Minimum direct gap, electron affinity and ionisation energy across films that contain silicon

For 8 films that contain silicon I calculated the minimum direct gap, electron affinity and ionisation energy with HSE06@PBE, using GPAW. The results are in the table below. Before these calculations, the structures had been relaxed with PBE.

| crystal | crystal structure | film | minimum direct gap (eV) | electron affinity (eV) | ionisation energy (eV) |
|---|---|---|---|---|---|
| Si3Ge(001) | P2/m | 13.5 Å, H-capped | 1.33 | 3.45 | 4.78 |
| SiGe(100) | Pmna | 7.9 Å, H-capped | 1.76 | 3.20 | 4.96 |
| SiO2(001) | rutile | 8.1 Å | 4.40 | 3.87 | 8.27 |
| SnSiO4(010) | Cmmm | 9.8 Å | 2.96 | 5.45 | 8.33 |
| SiGe3(10-10) | P6_3mc | 13.9 Å, H-capped | 1.22 | 3.47 | 4.70 |
| CdSiAs2(110) | I-42d | 6.3 Å | 1.00 | 4.47 | 5.48 |
| SiGeO4(010) | P2_1/c | 10.9 Å | 4.58 | 5.17 | 9.75 |
| BaSiN2(001) | Cmce | 3.8 Å | 2.31 | 1.26 | 3.57 |

Electron affinity ranges from 1.26 eV for BaSiN2(001) up to 5.45 eV for SnSiO4(010). As a rule, the larger the electron affinity, the higher the ionisation energy, although the trend is not strict. One case against the trend: for SiGe3(10-10) the electron affinity is 3.47 eV and the ionisation energy is 4.70 eV, for SiGe(100) the electron affinity is 3.20 eV and the ionisation energy is 4.96 eV. The larger electron affinity here comes with the lower ionisation energy. Averaged over the 3 crystals that contain oxygen, the electron affinity is 4.83 eV, against 3.17 eV for the rest.